### Bulk modulus and net spin moment per atom of crystals that contain manganese

For 6 crystals that contain manganese, the bulk modulus and net spin moment per atom were calculated with PBE, using GPAW. The results are given in the following table.

| crystal | structure | bulk modulus (GPa) | net moment per atom (μB) |
|---|---|---|---|
| MnZn2Cu | P4/mmm | 111.0 | 0.7 |
| MnCo2Si | Heusler | 223.0 | 1.2 |
| MnZnS2 | Cm | 63.5 | 0.0 |
| Li6MnCl8 | Fm-3m | 28.3 | 0.3 |
| MnInCu2 | Heusler | 105.5 | 0.9 |
| MnNi2Si | Heusler | 184.0 | 1.0 |

A tendency was apparent for the net spin moment per atom to be larger in crystals whose bulk modulus was higher. This did not hold for MnZn2Cu and MnInCu2. The bulk modulus of MnZn2Cu, 111.0 GPa, exceeded that of MnInCu2, 105.5 GPa, but the net spin moment per atom of MnZn2Cu was smaller, at 0.7 μB against 0.9 μB. The highest bulk modulus in the table was found for MnCo2Si (223.0 GPa), the lowest for Li6MnCl8 (28.3 GPa).